### Computed maximum gap near the Fermi level, distance to the site's neighbours and change in volume per atom of point defects in crystals that contain cadmium

Below are the maximum gap near the Fermi level, distance to the site's neighbours and change in volume per atom of 7 point defects in crystals that contain cadmium. All values come from r2SCAN calculations run in the unnamed code.

\begin{tabular}{lrrrrr}
\hline
crystal & crystal structure & defect & max. gap near the Fermi level (eV) & mean distance to neighbours (Å) & change in volume (\%) \\
\hline
Zn2CdSe3 & P3m1 & Ga-doped, cell of 36 atoms & 1.066 & 2.5469 & -0.28 \\
CdS & wurtzite & Hg-doped, cell of 36 atoms & 1.508 & 2.5680 & 0.16 \\
ZnCd2Te3 & Imm2 & Ag-doped, cell of 30 atoms & 1.224 & 2.7704 & -0.89 \\
CdAs2 & I4\_122 & Na-doped, cell of 24 atoms & 0.777 & 2.8556 & 1.69 \\
Cd3Se2S & Cm & 25\% Br & 1.107 & 2.8772 & 4.89 \\
CdCN2 & R-3m & 25\% Ga & 1.108 & 2.2529 & -4.00 \\
CdSiAs2 & I-42d & 25\% Ga & 0.287 & 2.5305 & -1.18 \\
\hline
\end{tabular}

The change in volume per atom is largest for Cd3Se2S with 25% Br (4.89 %) and smallest for CdCN2 with 25% Ga (-4.00 %). On the whole, the distance to the site's neighbours goes up with the change in volume per atom: where the change in volume per atom is larger, the distance to the site's neighbours is mostly larger too. The trend does not hold for Ga-doped Zn2CdSe3 and Ag-doped ZnCd2Te3. The change in volume per atom is -0.28 % for Ga-doped Zn2CdSe3 and -0.89 % for Ag-doped ZnCd2Te3, while the distance to the site's neighbours is 2.5469 Å for Ga-doped Zn2CdSe3, which is smaller than the 2.7704 Å of Ag-doped ZnCd2Te3.